**The change in volume per atom and distance to the site's neighbours of point defects in crystals that contain platinum**

This table brings together 12 point defects in crystals that contain platinum and their change in volume per atom and distance to the site's neighbours. The numbers come from PET-OMAD-S calculations run in UPET 0.3.1.

```
crystal,crystal structure,defect,change in volume (%),mean distance to neighbours (Å)
Al7Pt3WMo,P312,11.1% Ga,0.294,2.7748
Pt2SiGe,Pmn2_1,12.5% Ga,-0.248,2.6684
Pt4Si3Ge,Pm,8.33% As,0.973,2.7051
PdPt,R-3m,"Au-doped, cell of 32 atoms",0.406,2.7704
HgPt2Se3,P-3m1,"Ga-doped, cell of 36 atoms",0.650,2.5301
AgPt,WC type,8.33% Ni,-1.129,2.7708
Al8Cu2PtIr,C222,"Sn-doped, cell of 36 atoms",1.242,3.0237
TiPt3,P6_3/mmc,"Au-doped, cell of 32 atoms",0.438,2.7755
PdPtSi,half-Heusler,"Au-doped, cell of 24 atoms",0.951,2.5023
SrPtAs,P6_3/mmc,12.5% Ca,-1.190,3.2701
Pt,fcc,"Si-doped, cell of 27 atoms",-0.636,2.7192
CdPt5As,P4/mmm,"P-doped, cell of 28 atoms",-1.054,2.4391
```

Of all the crystals in the table, Sn-doped Al8Cu2PtIr has the largest change in volume per atom at 1.242 %, while SrPtAs with 12.5% Ca has the smallest change in volume per atom at -1.190 %. For these crystals, the change in volume per atom and the distance to the site's neighbours appear to vary independently of each other.